Results for crystals of three elements: formation energy, maximum zone-centre phonon frequency without LO shift and minimum optical phonon frequency

We calculated the formation energy, maximum zone-centre phonon frequency without LO shift and minimum optical phonon frequency of 9 crystals of three elements with MACE-MPA-0 in MACE and give the results in the table.

| crystal | formation energy (eV/atom) | max. phonon at Γ, no LO shift (cm⁻¹) | min. optical phonon at Γ (cm⁻¹) |
|---|---|---|---|
| InGe2N (P6_3/mmc) | 0.372 | 181.4 | -228.5 |
| Ga2Co3Ag3 (Pmmm) | 0.153 | 218.6 | 60.2 |
| Zn4GaRe (F-43m) | 0.290 | 324.6 | -59.8 |
| TaVSi2 (P-6m2) | 0.266 | 469.1 | 68.9 |
| LiLuO2 (R-3m) | -3.107 | 505.7 | 85.4 |
| YSc5N6 (C2/m) | -1.891 | 644.7 | 164.2 |
| Ge2CO6 (C2) | -1.512 | 953.5 | 117.3 |
| GeC2O6 (C2) | -1.246 | 1063.2 | 154.1 |
| CaCN2 (R-3m) | -0.989 | 2049.6 | 232.3 |

The highest formation energy in the set belongs to InGe2N at 0.372 eV/atom, the lowest to LiLuO2 at -3.107 eV/atom. On the whole, the formation energy falls as the minimum optical phonon frequency rises: where the minimum optical phonon frequency is higher, the formation energy tends to be lower. One case against the tendency: CaCN2 has a minimum optical phonon frequency of 232.3 cm⁻¹ and LiLuO2 one of 85.4 cm⁻¹, but the formation energy of CaCN2 (-0.989 eV/atom) is higher than that of LiLuO2 (-3.107 eV/atom). The 3 crystals that contain oxygen have a mean formation energy of -1.955 eV/atom, the others one of -0.300 eV/atom. The phonon frequencies below follow the common convention that an imaginary frequency is printed as a negative number. If such a value occurs, the structure is unstable in the form shown.